Here are calculated values for 12 crystals that contain strontium, covering volume per atom, density and formation energy, obtained with PBE using VASP. The mean atomic mass does not depend on the calculations at all, as it is fixed by the formula.

| crystal | structure | volume per atom (Å³) | mean atomic mass (u) | density (g/cm³) | formation energy (eV/atom) |
|---|---|---|---|---|---|
| SrCaZrTiO6 | F-43m | 13.121 | 36.3 | 4.59 | −3.17 |
| Sr2NbVO6 | P4/mmm | 12.657 | 41.5 | 5.45 | −2.84 |
| SrF2 | rutile | 20.087 | 41.9 | 3.46 | −3.85 |
| BaSrTiVO6 | Pmmm | 12.316 | 42.0 | 5.66 | −2.92 |
| SrCaRu2O6 | Imm2 | 12.107 | 42.6 | 5.84 | −1.81 |
| Sr2ZrNbO6 | I4/m | 13.785 | 45.5 | 5.49 | −3.06 |
| Sr2AgO4 | I4/mmm | 14.951 | 49.6 | 5.51 | −1.61 |
| BaSrHfNbO6 | P4/nmm | 14.058 | 59.2 | 7.00 | −3.10 |
| Sr2PtTeO6 | I4/m | 13.885 | 59.4 | 7.10 | −1.66 |
| SrNi2As2 | I4/mmm | 18.368 | 71.0 | 6.42 | −0.67 |
| SrAg4As2 | R-3m | 21.446 | 95.6 | 7.40 | −0.32 |
| K5Sr2Bi3 | I4/mmm | 45.144 | 99.8 | 3.67 | −0.55 |

On the whole, a larger volume per atom goes along with a higher mean atomic mass in this set. This does not hold for SrF2 and Sr2PtTeO6: the volume per atom of SrF2 is larger (20.087 Å³ compared with 13.885 Å³), but its mean atomic mass is lower, 41.9 u against 59.4 u. Looking at the volume per atom, the extremes are K5Sr2Bi3 at 45.144 Å³ and SrCaRu2O6 at 12.107 Å³. Splitting the table, the 8 crystals that contain oxygen come to a mean volume per atom of 13.360 Å³, and the others to 26.261 Å³.